### Worked example: mean nearest-neighbour distance, minimum direct gap, density and formation energy of crystals of four elements

The following table collects the mean nearest-neighbour distance, minimum direct gap, density and formation energy for 10 crystals of four elements. Every entry comes from a calculation with r2SCAN in VASP.

| crystal | mean nearest-neighbour distance (Å) | minimum direct gap (eV) | density (g/cm³) | formation energy (eV/atom) |
|---|---|---|---|---|
| Y2Al3B3N8 (Pm) | 1.74 | 1.79 | 4.08 | -1.085 |
| ScAlGa2O6 (P-6m2) | 1.95 | 3.24 | 4.81 | -2.653 |
| Mg2GeSn2O8 (C2/m) | 1.94 | 2.52 | 5.01 | -2.140 |
| Zn2Al3GaO8 (R-3m) | 1.93 | 4.32 | 5.02 | -2.717 |
| Si4Ge6SnPb (Pm) | 2.43 | 0.42 | 5.06 | 0.099 |
| Mg2Hg2SeS3 (P3m1) | 2.51 | 0.89 | 5.14 | -0.871 |
| MgZnCd2O4 (Pm) | 2.03 | 0.94 | 5.62 | -1.729 |
| Ba3Ti2SnO9 (Cmm2) | 2.12 | 2.89 | 6.38 | -3.138 |
| SrZr2PbO6 (Pmm2) | 2.16 | 3.89 | 6.56 | -3.181 |
| Lu2ScInN4 (I-4m2) | 2.30 | 1.06 | 9.17 | -1.554 |

In most rows, the density is higher when the mean nearest-neighbour distance is larger. This is a tendency rather than a strict rule. A departure from this is found for Si4Ge6SnPb and Ba3Ti2SnO9. Although the mean nearest-neighbour distance of Si4Ge6SnPb is larger (2.43 Å versus 2.12 Å), its density is lower (5.06 g/cm³ versus 6.38 g/cm³). The same kind of exception turns up again for Mg2Hg2SeS3 and SrZr2PbO6. Here Mg2Hg2SeS3 has the larger mean nearest-neighbour distance, 2.51 Å against 2.16 Å for SrZr2PbO6, yet its density of 5.14 g/cm³ is lower than the 6.56 g/cm³ found for SrZr2PbO6. Among the crystals, 3 contain aluminium. Their density averages 4.64 g/cm³, and that of the other crystals averages 6.13 g/cm³.